Calculated band gaps for crystals of space group Fm-3m that contain bromine

Using HSE06 in VASP, we computed the band gaps of 13 crystals of space group Fm-3m that contain bromine. The table summarizes these results. All structures had been relaxed with r2SCAN before these calculations. The mean atomic mass column requires no calculation. The formula alone determines it.

| crystal | band gap (eV) | mean atomic mass (u) |
|---|---|---|
| Cs2AgBiBr6 | 2.142 | 106 |
| Tl2SnBr6 | 2.144 | 112 |
| Cs2InAgBr6 | 1.363 | 97 |
| TiSnBr6 | 2.216 | 81 |
| Cs2SnBr6 | 2.515 | 96 |
| Cs3InBr6 | 4.040 | 99 |
| Cs3SbBr6 | 3.596 | 100 |
| K2SnBr6 | 2.239 | 75 |
| Mg2FeBr6 | 0.000 | 65 |
| Cs3BiBr6 | 4.256 | 109 |
| Cs2PtBr6 | 2.382 | 104 |
| Cs2AgAsBr6 | 1.489 | 93 |
| Cs3ScBr6 | 4.799 | 92 |

The band gap reaches its maximum of 4.799 eV for Cs3ScBr6. Its minimum, 0.000 eV, belongs to Mg2FeBr6. We find no clear trend between the mean atomic mass and the band gap. For the 9 crystals that contain caesium, the band gap averages 2.954 eV. For the others, it averages 1.650 eV. Consider Cs2AgAsBr6 and Cs3ScBr6. Their mean atomic masses are close (93 u and 92 u). Their band gaps are clearly different (1.489 eV and 4.799 eV).